### Calculated band gap, volume per atom and density of crystals of space group Cm that contain arsenic

Here we look at 12 crystals of space group Cm that contain arsenic. For each one, r2SCAN calculations in GPAW gave the band gap, volume per atom and density shown in the table.

| crystal | band gap (eV) | volume per atom (Å³) | density (g/cm³) |
|---|---|---|---|
| Al5Ga3As7P | 1.8 | 22.623 | 4.13 |
| AlGa2As3 | 1.3 | 22.919 | 4.72 |
| Ga4As3P | 1.2 | 22.279 | 4.98 |
| Al2GaIn2SbAs4 | 0.9 | 26.179 | 4.91 |
| In5AsP4 | 0.8 | 26.172 | 4.90 |
| AlGa4SbAs4 | 0.8 | 23.990 | 5.03 |
| Ga4SbAs3 | 0.2 | 24.300 | 5.34 |
| Ga6Sb5As | 0.2 | 27.684 | 5.51 |
| Ga2InBi2As | 0.0 | 30.506 | 6.78 |
| In6Sb5As | 0.0 | 33.769 | 5.62 |
| In3SbAsP | 0.0 | 29.403 | 5.38 |
| GaIn3Sb2As2 | 0.0 | 30.029 | 5.58 |

The highest density in the table belongs to Ga2InBi2As (6.78 g/cm³), the lowest to Al5Ga3As7P (4.13 g/cm³). Where the density is higher, the band gap is usually smaller. In5AsP4 and Ga4As3P break the rule: Ga4As3P has a higher density (4.98 g/cm³ against 4.90 g/cm³) and still a larger band gap (1.2 eV against 0.8 eV). The 4 crystals that contain aluminium have a mean density of 4.70 g/cm³, the others one of 5.51 g/cm³.